# The formation energy, effective electron mass and mean nearest-neighbour distance of crystals that contain silicon

The 14 crystals that contain silicon in the following table are characterised by their formation energy, effective electron mass and mean nearest-neighbour distance, each value being the result of a calculation with PBE in VASP.

\begin{tabular}{lrrr}
\hline
crystal & formation energy (eV/atom) & electron mass (mₑ) & mean nearest-neighbour distance (Å) \\
\hline
HfSiGe2O8 (P3) & -2.3226 & 0.7 & 1.7156 \\
Si5PbN8 (Pm) & -0.5851 & 0.6 & 1.7720 \\
ZrSiN2O (Cc) & -1.8084 & 2.3 & 1.7396 \\
SiGeC6 (P-4m2) & 0.6201 & 0.5 & 1.7113 \\
Si3GeO8 (C2/m) & -2.3488 & 0.4 & 1.7880 \\
Zr2SiGeO8 (Cmm2) & -2.6426 & 0.8 & 1.8903 \\
MgHfZnSiO6 (R3) & -2.6175 & 0.4 & 1.8905 \\
Mg2Zn2SiGeO8 (Imm2) & -2.1290 & 0.3 & 1.8372 \\
ZrSiSnO6 (P2) & -2.4335 & 1.1 & 1.7750 \\
Si2GeSnO8 (Imm2) & -2.0303 & 0.3 & 1.8172 \\
K2Si2Ge2O7 (P-3m1) & -2.2027 & 0.6 & 1.8828 \\
Hf2SiSnO8 (Imm2) & -2.7457 & 0.5 & 1.9301 \\
RbScSiO4 (P6\_3) & -2.8957 & 0.5 & 1.8950 \\
Si3SnO8 (R3m) & -2.3425 & 0.7 & 1.6398 \\
\hline
\end{tabular}

Among these crystals the formation energy is highest for SiGeC6, at 0.6201 eV/atom, and lowest for RbScSiO4, at -2.8957 eV/atom. The mean nearest-neighbour distance and the formation energy tend to run in opposite directions: where the mean nearest-neighbour distance is larger, the formation energy is mostly lower.

The tendency does not hold everywhere. Compared with Si3SnO8, Si5PbN8 has the larger mean nearest-neighbour distance (1.7720 Å against 1.6398 Å) but a formation energy that is higher, -0.5851 eV/atom against -2.3425 eV/atom. Si5PbN8 and ZrSiSnO6 have nearly the same mean nearest-neighbour distance, 1.7720 Å and 1.7750 Å, but their formation energies differ clearly, at -0.5851 eV/atom and -2.4335 eV/atom. Calculations of this kind do not show whether all of these crystals can actually be made, and some of them exist only on paper.